The table lists the maximum shift of a host atom, defect formation energy, density of states near the Fermi level and outward shift of the neighbours of 13 titanium vacancies, all calculated with PBE in the unnamed code.

```
crystal,crystal structure,defect,max. shift of a host atom (Å),defect formation energy (eV),DOS within 0.4 eV of the Fermi level (states/eV per atom),mean outward shift of neighbours (Å)
TiVSi2,Pmmm,"Ti vacancy, cell of 31 atoms",0.130,2.09,0.723,-0.1
HfTi7Si8,Pm,"Ti vacancy (site 2 of 7), cell of 31 atoms",0.130,3.19,0.477,-0.1
Ti2SiGe,Pmmm,"Ti vacancy (site 2 of 2), −1.2% biaxial strain in the (100) plane, cell of 31 atoms",0.129,1.74,0.689,-0.1
Ti9WGe6,Amm2,"Ti vacancy (site 1 of 4), cell of 31 atoms",0.177,2.53,0.773,-0.1
Ti3WSi3Ge,Pm,"Ti vacancy (next to 2 Ge, 4 Si and 6 Ti), cell of 31 atoms",0.177,2.62,0.690,-0.1
Ti6AgAu,Fm-3m,"Ti vacancy, cell of 31 atoms",0.098,1.80,1.606,-0.1
Ti2Mo2CN,I-4m2,"Ti vacancy, cell of 29 atoms",0.106,3.24,0.627,0.0
TiNi,P2_1/m,"Ti vacancy, −1.5% biaxial strain in the (010) plane, cell of 23 atoms",0.210,2.76,0.990,0.0
Ti4Mo4C5,Cm,"Ti vacancy (site 1 of 3), cell of 25 atoms",0.100,4.60,0.557,0.0
Ti,hcp,"Ti vacancy, cell of 35 atoms",0.044,2.10,1.305,0.0
ZrHfTi2W8,P3m1,"Ti vacancy (next to 3 Ti, 12 W and 1 Zr), cell of 35 atoms",0.046,5.54,0.736,0.0
Ti3CN2,P-3m1,"Ti vacancy (next to 6 N), cell of 23 atoms",0.080,3.96,0.252,0.1
Hf2Ti4C3N3,C2,"Ti vacancy (site 1 of 2), cell of 35 atoms",0.152,5.18,0.235,0.1
```

- The highest defect formation energy belongs to the Ti vacancy in ZrHfTi2W8, at 5.54 eV, and the lowest defect formation energy to the Ti vacancy in Ti2SiGe, at 1.74 eV.
- Sort by outward shift of the neighbours and the defect formation energy mostly climbs along, though a few crystals step out of line.
- The trend fails for the Ti vacancy in Ti and the Ti vacancy in HfTi7Si8. The Ti vacancy in Ti leads in outward shift of the neighbours, 0.0 Å to −0.1 Å, and yet its defect formation energy of 2.10 eV is lower than the 3.19 eV of the Ti vacancy in HfTi7Si8.
- The Ti vacancy in Ti3CN2 and the Ti vacancy in ZrHfTi2W8 break the trend too: the Ti vacancy in Ti3CN2 has the larger outward shift of the neighbours, 0.1 Å against 0.0 Å, yet its defect formation energy is lower, 3.96 eV against 5.54 eV.
- The mean defect formation energy is 4.64 eV for the 3 crystals that contain hafnium and 2.74 eV for all the others.